Here are calculated values for 11 crystals of four elements, covering volume per atom and density of states near the Fermi level, obtained with PBEsol using GPAW 26.7.0. The mean atomic mass column comes straight from the chemical formula rather than from the calculations.

| crystal | structure | volume per atom (Å³) | mean atomic mass (u) | DOS within 0.2 eV of the Fermi level (states/eV per atom) |
|---|---|---|---|---|
| HfTa3WC5 | Imm2 | 11.0 | 96.52 | 0.329 |
| TaVCr3N5 | Cm | 8.6 | 45.79 | 0.695 |
| KNa2VF6 | Fm-3m | 16.4 | 25.00 | 0.748 |
| Zr2TiWSi4 | Pmm2 | 16.2 | 65.81 | 0.461 |
| Hf2TiTaN4 | Cmmm | 10.7 | 80.23 | 0.394 |
| HfTaSiGe | P2_1/m | 16.5 | 115.04 | 0.433 |
| LuTi2BiO6 | P4/mmm | 11.8 | 57.57 | 0.590 |
| Pd2PtIrGe4 | Pm | 15.7 | 111.33 | 0.288 |
| Ti2NiCN2 | P3m1 | 9.8 | 32.41 | 0.507 |
| GeSnSbCl | Amm2 | 24.4 | 87.14 | 0.456 |
| Al2Ni2CuPt | P-4m2 | 15.1 | 71.66 | 0.620 |

The density of states near the Fermi level and the mean atomic mass broadly run against each other here: where the first is higher, the second is usually lower. The trend breaks for HfTaSiGe relative to HfTa3WC5, where a higher density of states near the Fermi level (0.433 states/eV per atom rather than 0.329 states/eV per atom) comes with a mean atomic mass that is higher, namely 115.04 u rather than 96.52 u.